### Calculated mean nearest-neighbour distance and formation energy of crystals of space group P-3m1

For 7 crystals of space group P-3m1, the table reports mean nearest-neighbour distance and formation energy as obtained from calculations with PET-MAD-S 1.6. These calculations were carried out in UPET 0.3.1. The column of mean atomic masses is derived from the formulas, not from the calculations.

```
crystal,mean nearest-neighbour distance (Å),mean atomic mass (u),formation energy (eV/atom)
Rb2PtF6,2.17,53,-2.4151
HfTiVN3,2.13,53,-1.6958
TiAgS2,2.54,55,-1.0463
Pb3SeS2,3.01,127,-0.6974
HfTaAlC,2.37,100,-0.6919
SrAl2Ge2,2.69,57,-0.5025
PtGe,2.41,134,-0.1451
```

At −0.1451 eV/atom, the formation energy of PtGe is the highest in the set. At −2.4151 eV/atom, that of Rb2PtF6 is the lowest. Crystals with a higher formation energy tend to have a higher mean atomic mass. The trend does not hold for SrAl2Ge2 relative to Pb3SeS2. The formation energy is higher for SrAl2Ge2 (−0.5025 eV/atom) than for Pb3SeS2 (−0.6974 eV/atom). The mean atomic mass of SrAl2Ge2 (57 u) is nonetheless lower than that of Pb3SeS2 (127 u).